Table of density and mean nearest-neighbour distance for crystals with the rock-salt structure

Calculated density and mean nearest-neighbour distance are given here for 11 crystals with the rock-salt structure. The method is MACE-MPA-0, and the program is MACE 0.3.16. The column of mean atomic mass needs no calculation. The formula fixes it.

\begin{tabular}{lrrr}
\hline
crystal & density (g/cm³) & mean nearest-neighbour distance (Å) & mean atomic mass (u) \\
\hline
RbI & 3.407 & 3.7267 & 106 \\
LaTe & 6.490 & 3.2426 & 133 \\
HgTe & 9.248 & 3.0886 & 164 \\
ScSb & 5.415 & 2.9458 & 83 \\
TbAs & 7.730 & 2.9286 & 117 \\
ErAs & 8.361 & 2.8864 & 121 \\
ZnTe & 6.705 & 2.8803 & 96 \\
TiBi & 9.108 & 2.8608 & 128 \\
PdSb & 8.824 & 2.7793 & 114 \\
HfGe & 10.489 & 2.7089 & 126 \\
PtH & 17.490 & 2.1036 & 98 \\
\hline
\end{tabular}

At 3.7267 Å, RbI has the largest mean nearest-neighbour distance in the table. At the other end stands PtH, with 2.1036 Å. A higher density mostly goes with a smaller mean nearest-neighbour distance. This is a tendency, not a strict rule. Compare HgTe with ZnTe. The density of HgTe is higher: 9.248 g/cm³ against 6.705 g/cm³. The mean nearest-neighbour distance of HgTe is larger: 3.0886 Å against 2.8803 Å.